### Calculated band gaps for crystals of space group P6_3mc that contain sulfur

The table below gives the band gaps of 6 crystals of space group P6_3mc that contain sulfur, calculated with HSE06@PBE in GPAW. The structures used here had already been relaxed with another method, r2SCAN. Do not confuse the mean atomic mass with the calculated values. It is taken from the formula.

| crystal | mean atomic mass (u) | band gap (eV) |
|---|---|---|
| Li6ZnS4 | 21 | 4.1 |
| Na6ZnS4 | 30 | 3.2 |
| K6ZnS4 | 39 | 3.0 |
| Zn2SeS | 60 | 2.6 |
| CdPbSeS | 108 | 1.7 |
| Cd2SeS | 84 | 1.5 |

The band gap runs from 1.5 eV for Cd2SeS up to 4.1 eV for Li6ZnS4. In most cases, going to a crystal with a larger band gap brings a lower mean atomic mass. CdPbSeS and Cd2SeS run against this: CdPbSeS has the larger band gap (1.7 eV against 1.5 eV), yet its mean atomic mass is higher (108 u against 84 u).